Crystals of four elements: density, volume per atom and formation energy

Listed below are 14 crystals of four elements with their density, volume per atom and formation energy. These are calculated values, obtained with PBE in VASP. The column for mean atomic mass requires no calculation, since it follows from the formula.

```
crystal             density (g/cm³)  mean atomic mass (u)  volume per atom (Å³)  formation energy (eV/atom)
Ba2BiSbS6 (C2/m)              4.795                 79.78                 27.62                     -0.9257
GePbSeS (Pmm2)                6.074                 97.72                 26.71                     -0.3427
Al4Sb3As3P4 (R3m)             3.979                 58.70                 24.50                     -0.1714
AlGaSbP3 (Imm2)               3.593                 51.90                 23.99                     -0.0968
Li2InFeSe4 (I-4m2)            4.976                 62.55                 20.88                     -0.6147
NdBi2BrO4 (P4/mmm)            7.915                 88.26                 18.52                     -1.9661
Zr4PdPt3Si4 (Pm)              9.769                 97.41                 16.56                     -1.1352
Si5GeP4N4 (Pm)                2.982                 28.07                 15.63                     -0.1998
Al2CoPtMo12 (Fm-3)            9.937                 91.21                 15.24                     -0.1250
CrFeBSb (Pmn2_1)              7.250                 60.10                 13.77                      0.2280
ScTaSn2O6 (P4/mmm)            6.834                 55.93                 13.59                     -2.2389
LuScTa2O8 (P2)                7.979                 59.15                 12.31                     -3.2497
TiVW2N2 (C222)               11.726                 82.42                 11.67                     -0.6304
Ta3WMoC5 (Imm2)              13.411                 88.27                 10.93                     -0.3201
```

The density and the volume per atom tend to move in opposite directions: crystals with a higher density mostly show a smaller volume per atom. An exception can be seen in GePbSeS, whose density (6.074 g/cm³) is higher than that of Si5GeP4N4 (2.982 g/cm³), while its volume per atom (26.71 Å³) is larger than that of Si5GeP4N4 (15.63 Å³). One might expect GePbSeS to be less dense than Si5GeP4N4, since its atoms occupy more room. Its atoms are, however, heavier on average (97.72 u against 28.07 u), and this accounts for its higher density. The 3 crystals that contain tantalum have a mean volume per atom of 12.28 Å³, the others one of 19.55 Å³. Please bear in mind that some of these crystals exist only on paper, and calculations of this kind cannot show whether all of them can be made.